### Density of states near the Fermi level, mean nearest-neighbour distance and density in a set of crystals that contain tungsten

What follows is a table of density of states near the Fermi level, mean nearest-neighbour distance and density for 9 crystals that contain tungsten, computed with AM05 in SIESTA. The column for mean atomic mass doesn't depend on the calculations at all, only on the formula.

| crystal | structure | DOS within 0.2 eV of the Fermi level (states/eV per atom) | mean nearest-neighbour distance (Å) | density (g/cm³) | mean atomic mass (u) |
|---|---|---|---|---|---|
| HfW | P4/mmm | 0.990 | 2.78 | 16.6 | 181 |
| TaNb2W5 | I4/mmm | 0.449 | 2.77 | 16.4 | 161 |
| W4CS | I-4m2 | 0.589 | 2.19 | 15.7 | 130 |
| TaVRuW | F-43m | 0.629 | 2.68 | 14.5 | 129 |
| TiTaRuW | F-43m | 0.539 | 2.71 | 14.0 | 128 |
| Ti2W3 | C2/m | 1.097 | 2.69 | 13.7 | 129 |
| ZrWMo2N4 | P2/m | 0.433 | 2.17 | 10.5 | 65 |
| ReWO6 | P4/mmm | 0.162 | 1.88 | 7.1 | 58 |
| HfWSe5 | I4mm | 0.549 | 2.40 | 4.6 | 108 |

In general, a higher mean atomic mass comes with a larger mean nearest-neighbour distance in this table. W4CS goes against this: its mean atomic mass is higher than that of TiTaRuW (130 u against 128 u), yet its mean nearest-neighbour distance is smaller, 2.19 Å against 2.71 Å.

As with any calculation of this kind, it is not clear from these results whether all of these crystals can be made. Some have never been made.